### Calculated band gaps of crystals that contain potassium

We calculated the band gaps of 19 crystals that contain potassium. The method was G0W0@PBEsol, and the program was VASP 6.6.1. The results are in the table. The geometries came from an earlier relaxation with PBEsol. No calculation was needed for the mean atomic mass. The formula fixed it.

| crystal | structure | band gap (eV) | mean atomic mass (u) |
|---|---|---|---|
| K2HF | P4/mmm | 6.87 | 24.55 |
| K2CdH4 | I4/mmm | 2.36 | 27.81 |
| CsKH2F4 | I422 | 10.31 | 31.25 |
| K2O | antifluorite | 3.35 | 31.40 |
| KNbO3 | P4mm | 2.86 | 36.00 |
| KLiSnN2 | P-4m2 | 1.29 | 38.55 |
| K2TaVO6 | Fm-3m | 1.50 | 40.61 |
| KAgO2 | P2_1/c | 1.71 | 44.74 |
| K2TaNbO6 | Fm-3m | 2.85 | 44.80 |
| KNbS2 | P6_3/mmc | 1.24 | 49.03 |
| K2Se | antifluorite | 3.73 | 52.39 |
| KScHf2O6 | Amm2 | 5.66 | 53.70 |
| CsKSnCl6 | F-43m | 5.00 | 55.94 |
| KZnAs | P-6m2 | 0.98 | 59.80 |
| CsKCl2 | R-3m | 7.64 | 60.73 |
| CsKS | P4/nmm | 3.94 | 68.02 |
| K2Te | antifluorite | 3.64 | 68.60 |
| K2AuAs | Cmcm | 1.51 | 87.52 |
| KLaTe2 | R-3m | 2.47 | 108.30 |

No clear pattern connected mean atomic mass with band gap among these crystals. Of all the crystals, CsKH2F4 reached the largest band gap: 10.31 eV. KZnAs had the smallest band gap: 0.98 eV.